### Table: work function and density of states near the Fermi level, films with (101) faces

Below are 11 films with (101) faces with their work function and density of states near the Fermi level. All values were calculated in the unnamed plane-wave code at the HISS level. All crystal structures had first been relaxed with r2SCAN.

```
crystal,crystal structure,film,work function (eV),DOS within 0.2 eV of the Fermi level (states/eV per atom)
La2BiTe(101),I4_1/amd,11.6 Å,3.222,0.3
Sc3AuRu2(101),P4/mmm,12.3 Å,3.260,0.4
Nb4Sn3(101),I4/mmm,10.6 Å,3.647,0.5
V5S4(101),I4/m,8.8 Å,3.708,0.3
Ta3WMo2(101),P4/mmm,9.1 Å,3.760,0.6
Ti5AlSb2(101),I4/mcm,11.5 Å,3.818,0.4
Zr2TaGe2(101),P4/mbm,9.9 Å,3.863,0.4
WMo8(101),I4/mmm,8.9 Å,3.866,0.5
Nb2Ni(101),I4/mcm,11.4 Å,4.132,0.8
Mg2TaPt3(101),P4/mmm,11.1 Å,4.225,0.3
NiPdSn4(101),P4/mmm,14.6 Å,4.377,0.3
```

The density of states near the Fermi level does not follow the work function in any obvious way across these crystals. NiPdSn4(101) has the largest work function, at 4.377 eV. La2BiTe(101) has the smallest, at 3.222 eV.